Results for crystals of space group I4_1md: density and volume per atom

My calculations with MACE-MPA-0 in MACE 0.3.16 gave the density and volume per atom of the 11 crystals of space group I4_1md shown in the table. I did not calculate the mean atomic mass, since it can be worked out from the chemical formula alone.

```
crystal  density (g/cm³)  volume per atom (Å³)  mean atomic mass (u)
FeNiB2             7.244                   7.8                 34.04
SiGeO4             5.133                   8.9                 27.45
NiAsO4             5.626                   9.7                 32.94
TiRuO4             5.432                  10.8                 35.49
NbN                8.068                  11.0                 53.46
TaCrO4             7.293                  11.3                 49.49
WP                12.526                  14.2                107.41
TaP               11.350                  15.5                105.96
NbP                6.617                  15.5                 61.94
NbAs               7.983                  17.5                 83.91
Ga2TeS2            4.025                  27.3                 66.23
```

There is a rough trend in the table. The crystals with a larger volume per atom usually also have a higher mean atomic mass. An example that breaks the pattern is Ga2TeS2 compared with WP. Its volume per atom (27.3 Å³) is larger than that of WP (14.2 Å³), and still its mean atomic mass (66.23 u) is lower than the 107.41 u of WP.